Listed below are 7 point defects in crystals that contain titanium together with their change in volume per atom, gap between filled and empty levels, maximum atomic spin moment and distance to the site's neighbours. These quantities were computed at the r2SCAN level, and the unnamed code was used for all calculations.

| crystal | crystal structure | defect | change in volume (%) | gap between filled and empty levels (eV) | max. spin moment of an atom (μB) | mean distance to neighbours (Å) |
|---|---|---|---|---|---|---|
| TiSiC2 | Cm | 10% Sb | 2.074 | 0.000 | 0.128 | 2.1053 |
| Ti2MnNiO6 | R3 | Cu-doped, cell of 40 atoms | -0.067 | 0.000 | 3.971 | 2.1335 |
| Ti3PbO7 | P2_1/m | Ag-doped, cell of 44 atoms | -0.704 | 0.131 | 0.417 | 2.2931 |
| TiZnO3 | R-3 | In-doped, cell of 40 atoms | 1.699 | 0.126 | 0.319 | 2.1625 |
| Zr2HfTiO8 | P2 | F-doped, cell of 48 atoms | 0.763 | 0.000 | 0.207 | 2.2383 |
| BaTiS4 | C2/c | Nb-doped, cell of 48 atoms | 0.320 | 0.469 | 0.474 | 2.4917 |
| TiO2 | I4_1/amd | As-doped, cell of 30 atoms | 6.047 | 0.878 | 0.400 | 2.4362 |

Of all entries, Nb-doped BaTiS4 shows the largest distance to the site's neighbours (2.4917 Å) and TiSiC2 with 10% Sb the smallest (2.1053 Å). Crystals with a larger distance to the site's neighbours tend to have a larger gap between filled and empty levels as well. This tendency does not hold for F-doped Zr2HfTiO8 and In-doped TiZnO3. Although F-doped Zr2HfTiO8 has the larger distance to the site's neighbours of the two (2.2383 Å against 2.1625 Å), its gap between filled and empty levels, 0.000 eV, is smaller than that of In-doped TiZnO3, 0.126 eV.